We ran r2SCAN calculations in VASP for 13 crystals of space group Pnma. The table shows the resulting band gap and volume per atom. Note on the mass column: these values come from the formulas, not from the calculations.

| crystal | band gap (eV) | mean atomic mass (u) | volume per atom (Å³) |
|---|---|---|---|
| NaMgF3 | 8.13 | 21 | 11.0 |
| TiAl | 0.00 | 37 | 16.0 |
| MgSnO3 | 3.00 | 38 | 11.0 |
| Mn3C | 0.00 | 44 | 8.9 |
| CuAsO | 0.00 | 51 | 14.8 |
| LaLuO3 | 4.73 | 72 | 14.7 |
| ZrPdSi | 0.00 | 75 | 16.4 |
| LaLuS3 | 2.66 | 82 | 24.4 |
| BaHfS3 | 1.57 | 82 | 24.5 |
| CuSbSe2 | 0.73 | 86 | 24.0 |
| KPbBr3 | 3.72 | 97 | 33.6 |
| HfSi | 0.00 | 103 | 16.9 |
| LaLuSe3 | 2.24 | 110 | 27.6 |

Where the volume per atom is larger, the mean atomic mass is usually higher too. BaHfS3 breaks the pattern when set beside HfSi. Its volume per atom is larger (24.5 Å³ against 16.9 Å³). Its mean atomic mass, however, is lower (82 u against 103 u). Averaged over the 3 crystals that contain oxygen, the volume per atom is 13.5 Å³. For the rest it is 20.3 Å³. In the series LaLuO3 14.7 Å³, LaLuS3 24.4 Å³, LaLuSe3 27.6 Å³, each heavier element gives a larger value of volume per atom. KPbBr3 has the largest volume per atom here (33.6 Å³). Mn3C has the smallest (8.9 Å³).